Let's look at 10 crystals that contain vanadium. We use VASP 6.6.1 with PW91 to calculate their net spin moments per atom, and the table sums them up. The geometry comes from another method: we relax each crystal structure with PBE before computing anything else. Unlike the other columns, the mean atomic mass follows from the formula rather than from the calculations.

```
crystal,mean atomic mass (u),net moment per atom (μB)
V3Ga (Pm-3n),55.6,0.08
BaV2PbSe6 (P-6m2),92.0,0.15
TiVO4 (Cm),27.1,0.17
TiV3SnC3 (P3m1),44.4,0.22
Ti2VWO8 (C2/m),38.2,0.22
TiV3O8 (Cmmm),27.4,0.25
Hf3V2N5 (Immm),70.7,0.29
Ca3VAs2C (P-6m2),47.6,0.32
VO2 (C2/m),27.6,0.33
VMnP2 (P-3m1),42.0,0.38
```

Of all these crystals, V3Ga shows the smallest net spin moment per atom at 0.08 μB, while VMnP2 reaches 0.38 μB, the largest net spin moment per atom here. In this table, net spin moment per atom and mean atomic mass don't track each other in any clear way.